I used FLEUR MaX-R8.1 with PBEsol to calculate the Fermi velocity and density of states near the Fermi level of the 8 crystals that contain molybdenum in this table. Before these calculations I had relaxed all crystal structures with r2SCAN. The mean atomic mass needs no calculation beyond the formula itself.

```
crystal   structure  mean Fermi velocity (×10⁵ m/s)  DOS within 0.2 eV of the Fermi level (states/eV per atom)  mean atomic mass (u)
WMoN2         P-6m2                            6.22                                                      0.531                  77.0
MoP         WC type                            6.02                                                      0.407                  63.5
MoB            Cmcm                            5.80                                                      0.455                  53.4
MoC         WC type                            5.60                                                      0.215                  54.0
MoP2         P6/mmm                            5.59                                                      0.598                  52.6
Ti2RuMo     Heusler                            4.75                                                      0.968                  73.2
ZrTiIrMo      F-43m                            3.59                                                      0.854                 106.8
Ti2AlMo     Heusler                            3.13                                                      0.713                  54.7
```

Of all entries, WMoN2 comes out with the highest Fermi velocity (6.22 ×10⁵ m/s). The lowest Fermi velocity is that of Ti2AlMo, at 3.13 ×10⁵ m/s. As a rule in this table, a higher Fermi velocity goes together with a lower density of states near the Fermi level. WMoN2 and MoC go against this. WMoN2 has the higher Fermi velocity of the two, 6.22 ×10⁵ m/s compared with 5.60 ×10⁵ m/s, but its density of states near the Fermi level, 0.531 states/eV per atom, is higher than the 0.215 states/eV per atom of MoC. The Fermi velocity is almost equal for MoC and MoP2, 5.60 ×10⁵ m/s against 5.59 ×10⁵ m/s, yet the density of states near the Fermi level differs clearly, 0.215 states/eV per atom against 0.598 states/eV per atom. The 3 crystals that contain titanium have a mean Fermi velocity of 3.82 ×10⁵ m/s, the others one of 5.85 ×10⁵ m/s.